The table below lists mean nearest-neighbour distance and density for 11 crystals of four elements, calculated with PET-MAD-S 1.6 in UPET 0.3.1. The mean atomic mass is not a calculated result. It follows directly from the formula.

| crystal | mean nearest-neighbour distance (Å) | mean atomic mass (u) | density (g/cm³) |
|---|---|---|---|
| SrCaCd4Bi4 (P2/m) | 3.034 | 141 | 7.4 |
| GaInSn4P2 (P-6m2) | 2.826 | 90 | 6.2 |
| YTaGa2As2 (F222) | 2.766 | 93 | 8.4 |
| Mg3BiAs2P (P-6m2) | 2.579 | 66 | 3.7 |
| AlGa6SbAs6 (Cm) | 2.468 | 73 | 5.1 |
| Cs2YAgF6 (Fm-3m) | 2.415 | 58 | 4.9 |
| AlIn3AsN3 (Pmmm) | 2.226 | 61 | 7.1 |
| ScTaPb2O6 (P4/mmm) | 2.141 | 74 | 9.1 |
| Ba2LaCu3O7 (Pmmm) | 2.101 | 55 | 6.7 |
| Rb2CdSe2O6 (R-3m) | 1.988 | 49 | 4.7 |
| HfAl2CdO6 (P-3m1) | 1.904 | 44 | 6.5 |

There is a tendency for mean atomic mass and mean nearest-neighbour distance to go up together, with some exceptions. Compare ScTaPb2O6 and Mg3BiAs2P: mean atomic mass 74 u and 66 u, mean nearest-neighbour distance 2.141 Å and 2.579 Å. Here the crystal with the higher mean atomic mass has the smaller mean nearest-neighbour distance, against the trend.